Density and minimum direct gap of crystals of space group R3m

Here are calculated density and minimum direct gap for 9 crystals of space group R3m. The calculations were done with PBE in the unnamed code. I took the mean atomic mass straight from the formula, not from the calculations.

```
crystal	mean atomic mass (u)	density (g/cm³)	minimum direct gap (eV)
Mg2ZnGeO4	31.3	4.85	2.10
Al2In3N5	46.8	5.63	0.40
CaMg2HgSe4	75.6	5.40	1.03
CaMg2HgS4	52.2	4.28	1.63
Hf4SeS7	84.8	5.92	0.55
HfSeS	96.5	6.45	0.34
CaMg2HgO4	44.2	6.08	1.36
GaIn4P5	68.4	4.48	0.37
Be3HgTe2S2	68.4	5.27	0.84
```

I see a general tendency for a larger minimum direct gap to go with a lower mean atomic mass. CaMg2HgSe4 does not fit the trend. Compared with Al2In3N5, its minimum direct gap is larger (1.03 eV against 0.40 eV), while its mean atomic mass is higher (75.6 u against 46.8 u). For the crystals that contain magnesium, 4 in all, the minimum direct gap averages 1.53 eV. For the remaining ones it averages 0.50 eV. I expect the densities here to be slightly low, since PBE usually gives volumes a little above the measured ones. Keep in mind that some of these crystals exist only on paper. Whether all of them can be made is not something these calculations show.